### Computed change in volume per atom, distance to the site's neighbours and maximum atomic spin moment across iron-doped crystals

Here you will find 9 iron-doped crystals together with their change in volume per atom, distance to the site's neighbours and maximum atomic spin moment. Every value comes from an r2SCAN calculation run in the unnamed plane-wave code.

| crystal | crystal structure | defect | change in volume (%) | mean distance to neighbours (Å) | max. spin moment of an atom (μB) |
|---|---|---|---|---|---|
| VO2 | Pnma | Fe-doped, cell of 24 atoms | 0.98 | 1.9837 | 3.93 |
| InPd | CsCl type | Fe-doped, cell of 32 atoms | -1.22 | 2.7579 | 3.37 |
| Sr2VO4 | I4/mmm | Fe-doped, cell of 35 atoms | 0.75 | 2.0035 | 3.83 |
| GaCuSe2 | I-42d | Fe-doped, cell of 32 atoms | -0.22 | 2.4143 | 3.62 |
| Cu3Sn | P6_3/mmc | Fe-doped, cell of 24 atoms | -2.73 | 2.6251 | 3.21 |
| Ge3N4 | P6_3/m | Fe-doped, cell of 42 atoms | 0.28 | 1.8575 | 3.07 |
| Ti | hcp | Fe-doped, cell of 36 atoms | -0.84 | 2.8612 | 3.05 |
| CaV2O5 | Pmmn | Fe-doped, cell of 32 atoms | -0.08 | 1.7698 | 3.74 |
| In2Si2O7 | C2/m | Fe-doped, cell of 44 atoms | 1.12 | 1.7975 | 3.03 |

The largest change in volume per atom in this set belongs to Fe-doped In2Si2O7 (1.12 %). The smallest belongs to Fe-doped Cu3Sn (-2.73 %). The distance to the site's neighbours mostly runs against the change in volume per atom: when the change in volume per atom is larger, the distance to the site's neighbours is usually smaller. An example that goes the other way: the change in volume per atom of Fe-doped VO2 (0.98 %) is larger than that of Fe-doped CaV2O5 (-0.08 %), and still Fe-doped VO2 has a larger distance to the site's neighbours, 1.9837 Å compared with 1.7698 Å. Fe-doped Ti and Fe-doped Cu3Sn also go against the tendency: Fe-doped Ti has the larger change in volume per atom of the two (-0.84 % against -2.73 %), yet its distance to the site's neighbours is larger (2.8612 Å against 2.6251 Å). Of the crystals in the table, 4 contain oxygen. Their mean change in volume per atom is 0.69 %, while the rest average -0.95 %.